The table lists ionisation energy, electron affinity, surface energy and minimum direct gap for 10 films that contain aluminium. I calculated all values with PBE in Quantum ESPRESSO 7.5.

```
crystal,crystal structure,film,ionisation energy (eV),electron affinity (eV),surface energy (J/m²),minimum direct gap (eV)
Al4SbAs3(010),Cm,6.2 Å,5.206,4.984,0.668,0.25
Sc4AlInN6(010),Cmmm,20.2 Å,3.822,3.374,0.955,0.45
AlInSbP(11-20),P3m1,6.4 Å,4.920,4.588,0.320,0.69
Al3GaIn2N6(10-10),P31m,14.8 Å,5.191,3.893,1.471,1.30
Al3AsP2(100),Pmn2_1,7.9 Å,5.628,4.295,0.808,1.59
GaAlP2(100),P-4m2,17.5 Å,5.490,4.354,0.831,1.59
AlAgTeSe(010),Cc,8.8 Å,5.364,3.777,0.267,1.66
AlIn4P5(11-20),R3m,4.1 Å,5.548,3.606,0.485,2.01
Al2PN(11-20),R3m,3.4 Å,5.861,3.229,0.391,2.83
AlHO2(110),Pnma,6.9 Å,5.943,2.792,2.020,3.45
```

- The minimum direct gap ranges from 0.25 eV for Al4SbAs3(010) to 3.45 eV for AlHO2(110).
- A higher ionisation energy tends to go with a larger minimum direct gap, though not in every case.
- Compare Al4SbAs3(010) and AlInSbP(11-20). The ionisation energy of Al4SbAs3(010) is higher (5.206 eV against 4.920 eV), but its minimum direct gap, 0.25 eV, is smaller than that of AlInSbP(11-20), 0.69 eV.